Table lists 16 crystals of three elements with formation energy, density and bulk modulus, calculated with PBEsol in the unnamed code.

```
crystal,structure,formation energy (eV/atom),density (g/cm³),bulk modulus (GPa)
WMoB,P3m1,-0.185,12.683,287
NbRu4Mo,C2/m,0.158,11.268,282
TaNb2W,F-43m,-0.043,13.474,221
Al2CuRu,P4/mmm,-0.511,6.954,172
Ca2Ni2O5,P4/mmm,-1.773,4.669,153
NbAl5Pt2,I4/mmm,-0.635,8.445,145
ThPd2Ge2,I4/mmm,-0.859,10.611,145
Ge2SnN4,I-42d,0.018,6.131,139
Lu4As3P,Pm-3m,-1.500,9.209,90
In3NiAg,P3m1,-0.081,8.723,86
La5As4P,Immm,-1.539,6.048,72
Pb3SeS2,P-3m1,-0.553,7.962,58
Mg4TeS3,Cm,-1.236,2.674,50
SrCaTe2,P4/mmm,-1.682,4.715,38
In2SeS,Pmn2_1,-0.501,5.785,32
BaMgGa,P4/nmm,-0.329,4.360,26
```

In most rows a higher density goes with a higher bulk modulus. Pb3SeS2 vs Ca2Ni2O5: the density of Pb3SeS2 is higher (7.962 g/cm³ vs 4.669 g/cm³), its bulk modulus lower (58 GPa vs 153 GPa). Contrary to the trend. The 3 crystals that contain niobium average 11.062 g/cm³ in density. The others average 6.963 g/cm³. Density is almost the same for Ca2Ni2O5 and SrCaTe2, 4.669 g/cm³ and 4.715 g/cm³. Bulk modulus differs clearly: 153 GPa and 38 GPa. TaNb2W has the highest density in the table, 13.474 g/cm³. Mg4TeS3 has the lowest, 2.674 g/cm³.